Table of density, mean nearest-neighbour distance and formation energy for crystals that contain niobium

Listed in this table are 9 crystals that contain niobium, together with their density, mean nearest-neighbour distance and formation energy. All values were calculated with PBE using VASP.

| crystal | structure | density (g/cm³) | mean nearest-neighbour distance (Å) | formation energy (eV/atom) |
|---|---|---|---|---|
| ScNbO4 | P2/c | 4.689 | 1.9525 | -3.1107 |
| HfNbO4 | Pmmn | 8.429 | 2.0471 | -2.9159 |
| KNaTaNbO6 | Pmm2 | 5.547 | 2.0983 | -2.6015 |
| Sr3Ti2NbO9 | P4/mmm | 5.202 | 2.1349 | -3.0784 |
| HfNb2WN4 | P-6m2 | 11.492 | 2.1982 | -0.9083 |
| NbBrN | Cmmm | 5.905 | 2.2440 | -0.5919 |
| Zr5NbC3N3 | P3m1 | 7.036 | 2.2999 | -1.2970 |
| ZrTiNb2Si4 | Pmmm | 5.620 | 2.6127 | -0.4449 |
| Nb3Sn | Pm-3n | 8.786 | 2.7364 | -0.1720 |

Of the crystals in the table, Nb3Sn has the largest mean nearest-neighbour distance, at 2.7364 Å, and ScNbO4 the smallest, at 1.9525 Å. The mean nearest-neighbour distance generally increases with the formation energy. Where the formation energy is higher, the mean nearest-neighbour distance is for the most part larger too. An exception is found in HfNbO4 and Sr3Ti2NbO9. The formation energy of HfNbO4 is higher (-2.9159 eV/atom against -3.0784 eV/atom), but its mean nearest-neighbour distance, at 2.0471 Å, is smaller than that of Sr3Ti2NbO9, at 2.1349 Å.